For 10 crystals of four elements, VASP calculations at the PBEsol level give the formation energies shown below. Mean atomic masses are fixed by the formulas and need no calculation.

| crystal | structure | mean atomic mass (u) | formation energy (eV/atom) |
|---|---|---|---|
| Ti2SnCN2 | P3m1 | 42.4 | -0.731 |
| In4B2As3P3 | P1 | 66.5 | -0.038 |
| Cs4NiPdSb4 | C2/m | 118.4 | -0.430 |
| SrLaNi2S6 | Fm-3m | 53.6 | -0.980 |
| ZnAu2SnSe4 | Aem2 | 111.7 | -0.165 |
| Ba3Zr3In2C2 | P-4m2 | 93.9 | 0.071 |
| InB5Sb4As2 | P3m1 | 67.1 | 0.332 |
| Ba2ZnCoS4 | P4/mmm | 65.9 | -1.127 |
| Zr2VCN2 | Imm2 | 45.6 | -1.330 |
| SiGePb2O8 | P3m1 | 53.6 | -1.147 |

A higher mean atomic mass tends to go with a higher formation energy. Cs4NiPdSb4 and InB5Sb4As2 break the pattern. The mean atomic mass of Cs4NiPdSb4 is higher (118.4 u against 67.1 u), but its formation energy is lower (-0.430 eV/atom against 0.332 eV/atom).

The 3 crystals that contain indium have a mean formation energy of 0.122 eV/atom. The others average -0.844 eV/atom. The highest formation energy belongs to InB5Sb4As2 (0.332 eV/atom), the lowest to Zr2VCN2 (-1.330 eV/atom).